We consider 9 crystals that contain calcium. Their formation energy and minimum direct gap were calculated with GPAW at the LDA level and are listed below. The mean atomic mass is not a result of the calculations. It follows directly from the chemical formula.

```
crystal    structure  mean atomic mass (u)  formation energy (eV/atom)  minimum direct gap (eV)
CaAu2Se4      I4_1/a                   107                       -0.61                    0.395
CaMoS4        I4_1/a                    44                       -0.99                    0.335
CaMg2P2        P-3m1                    30                       -1.02                    2.366
CaTe       rock salt                    84                       -1.70                    2.420
Ca2AsCl         R-3m                    48                       -1.79                    1.321
Ca2TiSnO6     P4/mmm                    34                       -2.94                    3.189
Ca2ZrO4       I4/mmm                    34                       -3.42                    3.298
SrCaTi2O6      I-42m                    32                       -3.52                    2.290
CaF2        fluorite                    26                       -4.20                    7.627
```

CaF2 shows the largest minimum direct gap in the table (7.627 eV), while the smallest belongs to CaMoS4 (0.335 eV). The formation energy and the minimum direct gap tend to move in opposite directions: where the formation energy is higher, the minimum direct gap is usually smaller. Not every pair follows this pattern. For CaMg2P2 the formation energy is -1.02 eV/atom and for Ca2AsCl it is -1.79 eV/atom, so CaMg2P2 has the higher formation energy, yet the minimum direct gap of CaMg2P2, 2.366 eV, is larger than the 1.321 eV of Ca2AsCl.